## The band gaps of crystals of space group Pmm2 that contain oxygen

For 10 crystals of space group Pmm2 that contain oxygen, we calculated the band gaps with HSE06@PBE in GPAW, and the results are listed in the table. The structures used here had already been relaxed with another method, PBEsol. The mean atomic mass in the table is not a calculated result. It follows directly from the chemical formula.

```
crystal         band gap (eV)  mean atomic mass (u)
Na2TaNbO6                3.87                 41.58
RbLiTa2O6                3.99                 55.03
NaLiTa2O6                4.07                 48.78
Ca2ZrSnO6                4.31                 38.61
Hf3Si2Ge2SnO16           3.64                 46.32
CsLiTa2O6                4.70                 59.77
Sr2HfPbO6                2.32                 65.69
LiHf2GaO6                3.08                 52.96
KLiTa2O6                 4.01                 50.39
LiZr2BiO6                4.12                 49.44
```

If we sort the table by band gap, CsLiTa2O6 comes out on top with 4.70 eV and Sr2HfPbO6 at the bottom with 2.32 eV. Knowing the mean atomic mass of a crystal here tells you little about its band gap. Do not expect every group to give a clean trend: in NaLiTa2O6 4.07 eV, KLiTa2O6 4.01 eV, RbLiTa2O6 3.99 eV, CsLiTa2O6 4.70 eV the band gap does not rise or fall throughout.